Calculated formation energy, volume per atom and band gap of crystals that contain aluminium

For 7 crystals that contain aluminium we computed the formation energy, volume per atom and band gap at the optB88-vdW level in CP2K. The results are given in the following table. The mean atomic mass in the table comes straight from the formula, not from the calculations.

| crystal | formation energy (eV/atom) | mean atomic mass (u) | volume per atom (Å³) | band gap (eV) |
|---|---|---|---|---|
| AlB7As2N6 (Pm) | -0.675 | 21 | 12.658 | 0.0 |
| AlInB2N4 (P3m1) | -0.557 | 27 | 9.487 | 0.6 |
| Al3Ga2InN6 (P3m1) | -1.020 | 35 | 11.922 | 1.2 |
| Ti3AlC (Pm-3m) | -0.647 | 37 | 14.615 | 0.0 |
| Al2Ag2SeS3 (C2) | -0.905 | 56 | 22.451 | 1.7 |
| LaAl2 (cubic Laves) | -0.522 | 64 | 22.965 | 0.0 |
| AlGa4Sb5 (Imm2) | -0.189 | 91 | 30.529 | 0.0 |

On the whole, the volume per atom goes up with the mean atomic mass: where the mean atomic mass is higher, the volume per atom is mostly larger too. One exception is AlInB2N4 compared with AlB7As2N6: AlInB2N4 has the higher mean atomic mass of the two (27 u against 21 u), yet its volume per atom is smaller (9.487 Å³ against 12.658 Å³). The largest volume per atom in the table belongs to AlGa4Sb5 (30.529 Å³), and the smallest to AlInB2N4 (9.487 Å³). The mean volume per atom is 11.356 Å³ for the group of 3 crystals that contain nitrogen, against 22.640 Å³ outside that group. These results do not tell us which of the crystals can be made. Some of them exist only on paper.